Below are 12 crystals of the CsCl type that contain copper with their Fermi velocity, density of states near the Fermi level and lattice parameter a, each calculated with PBEsol using VASP.

| crystal | mean Fermi velocity (×10⁵ m/s) | DOS within 0.2 eV of the Fermi level (states/eV per atom) | a (Å) |
|---|---|---|---|
| CuAu | 12.478 | 0.3 | 3.05 |
| CuSi | 11.926 | 0.4 | 2.97 |
| InCu | 11.008 | 0.4 | 3.23 |
| GaCu | 10.485 | 0.4 | 3.00 |
| LaCu | 4.616 | 1.0 | 3.59 |
| GdCu | 4.403 | 0.9 | 3.45 |
| NbCu | 4.198 | 0.7 | 3.09 |
| CuW | 4.014 | 1.1 | 3.00 |
| CuRu | 3.936 | 1.2 | 2.92 |
| CuRh | 3.128 | 1.4 | 2.93 |
| CuPt | 3.103 | 1.0 | 2.98 |
| HfCu | 2.641 | 1.4 | 3.19 |

The lattice parameter a is largest for LaCu (3.59 Å) and smallest for CuRu (2.92 Å). Knowing the Fermi velocity of a crystal in this table says little about its lattice parameter a.